**Data set on point defects in crystals that contain zinc, with distance to the site's neighbours, change in volume per atom and maximum gap near the Fermi level**

This entry records distance to the site's neighbours, change in volume per atom and maximum gap near the Fermi level of 8 point defects in crystals that contain zinc. The values were calculated with PBEsol, using VASP 6.6.1.

```
crystal,crystal structure,defect,mean distance to neighbours (Å),change in volume (%),max. gap near the Fermi level (eV)
ZnS,I-4m2,"25% P, −1% biaxial strain in the (001) plane",2.30,0.849,1.98
ScZnInO4,R3m,"Si-doped, cell of 28 atoms",1.87,-3.108,1.48
MgZn2O3,R3,"Ga-doped, cell of 24 atoms",1.89,1.120,1.18
ZnIn4CdO8,F-43m,"Sn-doped, cell of 28 atoms",2.12,0.928,0.86
Mg2Zn3O5,R3m,11.1% Mn,2.02,0.541,0.59
MgZnCdS3,P3m1,"Se-doped, cell of 24 atoms",2.67,1.284,0.53
Zn2Sn2AsP3,C2,"16.7% S, −1% biaxial strain in the (010) plane",2.50,1.181,0.21
ZnTe,P6_422,"Bi-doped, cell of 24 atoms",2.66,0.500,0.20
```

On the whole, a larger distance to the site's neighbours went with a smaller maximum gap near the Fermi level in this table. ZnS with 25% P and Ga-doped MgZn2O3 did not fit the tendency. ZnS with 25% P had the larger distance to the site's neighbours, 2.30 Å against 1.89 Å, and still the larger maximum gap near the Fermi level, 1.98 eV against 1.18 eV. Of the crystals listed, ZnS with 25% P had the largest maximum gap near the Fermi level, 1.98 eV, and Bi-doped ZnTe the smallest maximum gap near the Fermi level, 0.20 eV.